Crystals that contain sulfur and their formation energy, density and mean nearest-neighbour distance

Below you'll find the formation energy, density and mean nearest-neighbour distance of 11 crystals that contain sulfur. Everything was calculated in UPET at the PET-OMAD-S level.

```json
[
  {"crystal": "Y3CuTeSeS3", "structure": "P-6", "formation energy (eV/atom)": -1.21, "density (g/cm³)": 3.4, "mean nearest-neighbour distance (Å)": 2.453},
  {"crystal": "HfSnS4", "structure": "I2_12_12_1", "formation energy (eV/atom)": -0.84, "density (g/cm³)": 4.9, "mean nearest-neighbour distance (Å)": 2.481},
  {"crystal": "Zn2GaCuS4", "structure": "I-42m", "formation energy (eV/atom)": -0.72, "density (g/cm³)": 4.3, "mean nearest-neighbour distance (Å)": 2.287},
  {"crystal": "Zn5Se4S", "structure": "R3m", "formation energy (eV/atom)": -0.70, "density (g/cm³)": 5.2, "mean nearest-neighbour distance (Å)": 2.401},
  {"crystal": "MgCd3Te2S2", "structure": "R3m", "formation energy (eV/atom)": -0.60, "density (g/cm³)": 4.9, "mean nearest-neighbour distance (Å)": 2.595},
  {"crystal": "Ga2Tl2SeS3", "structure": "Pma2", "formation energy (eV/atom)": -0.59, "density (g/cm³)": 6.4, "mean nearest-neighbour distance (Å)": 2.525},
  {"crystal": "Cd4TeS3", "structure": "P-43m", "formation energy (eV/atom)": -0.54, "density (g/cm³)": 5.2, "mean nearest-neighbour distance (Å)": 2.573},
  {"crystal": "GaIn2S3", "structure": "P-3m1", "formation energy (eV/atom)": -0.45, "density (g/cm³)": 5.2, "mean nearest-neighbour distance (Å)": 2.715},
  {"crystal": "ZnHgSnSe2S2", "structure": "C2", "formation energy (eV/atom)": -0.40, "density (g/cm³)": 5.7, "mean nearest-neighbour distance (Å)": 2.410},
  {"crystal": "PdS2", "structure": "Pbca", "formation energy (eV/atom)": -0.34, "density (g/cm³)": 5.1, "mean nearest-neighbour distance (Å)": 2.167},
  {"crystal": "HgS", "structure": "P3_121", "formation energy (eV/atom)": -0.08, "density (g/cm³)": 9.5, "mean nearest-neighbour distance (Å)": 2.647}
]
```

The range of formation energy runs from -1.21 eV/atom for Y3CuTeSeS3 up to -0.08 eV/atom for HgS. Roughly speaking, crystals with a higher formation energy tend to have a higher density too. PdS2 and Ga2Tl2SeS3 don't follow the trend. The formation energy of PdS2 is -0.34 eV/atom, that of Ga2Tl2SeS3 -0.59 eV/atom, yet PdS2 has the lower density: 5.1 g/cm³ against 6.4 g/cm³. If you split off the 3 crystals that contain tellurium, their average formation energy is -0.78 eV/atom, compared with -0.52 eV/atom for the others.